**Computed band gaps for crystals of space group P1**

In GPAW, with WC, the band gaps were calculated for 12 crystals of space group P1, and the table reports the results. Relaxation of the crystal structures had been done beforehand with PBEsol. The column of mean atomic mass needs no calculation, since it follows from the formula.

| crystal | mean atomic mass (u) | band gap (eV) |
|---|---|---|
| Ta2SbAsO8 | 57.2 | 2.357 |
| Si2GeSnO8 | 31.3 | 3.204 |
| Hg2GeSnSb3P | 123.6 | 0.000 |
| Ti2Si3SnO12 | 27.3 | 3.604 |
| AlGaInAs3 | 72.7 | 0.588 |
| ZnBe2Cd3Se6 | 74.5 | 1.226 |
| V2SbAsO8 | 35.5 | 1.234 |
| AlGa2InSb3P | 84.7 | 0.000 |
| ZrHfW2N4O4 | 63.1 | 0.811 |
| Nb2SbAsO8 | 42.5 | 1.774 |
| Pt2Te3Se | 142.0 | 0.000 |
| Li2Sb2SeS3 | 54.1 | 0.000 |

Down one group of the periodic table, the series V2SbAsO8 1.234 eV, Nb2SbAsO8 1.774 eV, Ta2SbAsO8 2.357 eV shows a band gap that increases at each step. Where the mean atomic mass is higher, the band gap is usually smaller. The tendency does not hold for ZnBe2Cd3Se6 and Li2Sb2SeS3. Of the two, ZnBe2Cd3Se6 has the higher mean atomic mass (74.5 u against 54.1 u), while its band gap is larger: 1.226 eV against 0.000 eV. The band gaps here come from WC, which usually gives values smaller than measured.